**On the minimum optical phonon frequency, maximum zone-centre phonon frequency without LO shift and mean nearest-neighbour distance of crystals of space group P-3m1**

This table holds calculated minimum optical phonon frequency, maximum zone-centre phonon frequency without LO shift and mean nearest-neighbour distance for 10 crystals of space group P-3m1, obtained with r2SCAN in the unnamed code. Unlike the other columns, the mean atomic mass was fixed by the formula alone.

```
crystal   min. optical phonon at Γ (cm⁻¹)  mean atomic mass (u)  max. phonon at Γ, no LO shift (cm⁻¹)  mean nearest-neighbour distance (Å)
Rh3Si2                                176                 72.98                                365.33                                 2.40
Al5Cu                                  25                 33.08                                342.72                                 2.69
ZnNiSn2                               117                 90.37                                227.31                                 2.57
Nb2Mo                                 172                 93.92                                199.33                                 2.78
NbAlN2                                216                 36.98                                718.86                                 2.09
Cd3TeS2                                51                 88.16                                248.99                                 2.80
LaAl2Ge2                              101                 67.63                                293.05                                 2.67
InAg                                   33                111.34                                151.62                                 2.89
Al3Ag2                                 67                 59.34                                299.35                                 2.59
Sn3Te2Se                              −50                115.05                                141.02                                 3.11
```

Where the maximum zone-centre phonon frequency without LO shift was higher, the mean nearest-neighbour distance was usually smaller. This did not hold for Al5Cu and ZnNiSn2. Al5Cu had a higher maximum zone-centre phonon frequency without LO shift (342.72 cm⁻¹, against 227.31 cm⁻¹ for ZnNiSn2), and yet its mean nearest-neighbour distance was larger: 2.69 Å against 2.57 Å. Sn3Te2Se had the largest mean nearest-neighbour distance, 3.11 Å, and NbAlN2 the smallest, 2.09 Å. Imaginary phonon frequencies were written as negative values in the table. Such a value indicated that the structure, in this form, was not stable.